### Computed elastic constant C12, elastic constant C11 and volume per atom of selected crystals with the half-Heusler structure

Listed here are 14 crystals with the half-Heusler structure with their elastic constant C12, elastic constant C11 and volume per atom. The values were calculated with PBEsol, using VASP 6.6.1.

| crystal | C12 (GPa) | C11 (GPa) | volume per atom (Å³) |
|---|---|---|---|
| LiInC | 29 | 244 | 12.8 |
| LiAlSn | 31 | 81 | 21.7 |
| MgInGe | 45 | 48 | 23.8 |
| TiCoBi | 83 | 247 | 17.5 |
| HfAgSn | 90 | 70 | 23.8 |
| AlGaAu | 94 | 129 | 18.2 |
| TiInAu | 97 | 165 | 20.3 |
| HfAlAu | 103 | 203 | 19.9 |
| HfGaAu | 113 | 188 | 19.7 |
| NiSiGe | 117 | 179 | 14.2 |
| VRuSb | 142 | 255 | 17.8 |
| HfIrAs | 143 | 246 | 18.6 |
| TaRuP | 193 | 293 | 16.2 |
| NiRuSi | 206 | 225 | 13.5 |

There is a general tendency for the elastic constant C11 to be lower in crystals with a larger volume per atom. One exception is HfIrAs: its volume per atom of 18.6 Å³ is larger than the 14.2 Å³ of NiSiGe, but its elastic constant C11, 246 GPa, is higher than that of NiSiGe, 179 GPa. VRuSb and NiRuSi also depart from the tendency: VRuSb has the larger volume per atom (17.8 Å³ against 13.5 Å³), yet its elastic constant C11 of 255 GPa is higher than the 225 GPa of NiRuSi. Crystals that contain ruthenium, 3 in number, show a mean volume per atom of 15.8 Å³, compared with 19.1 Å³ for the rest.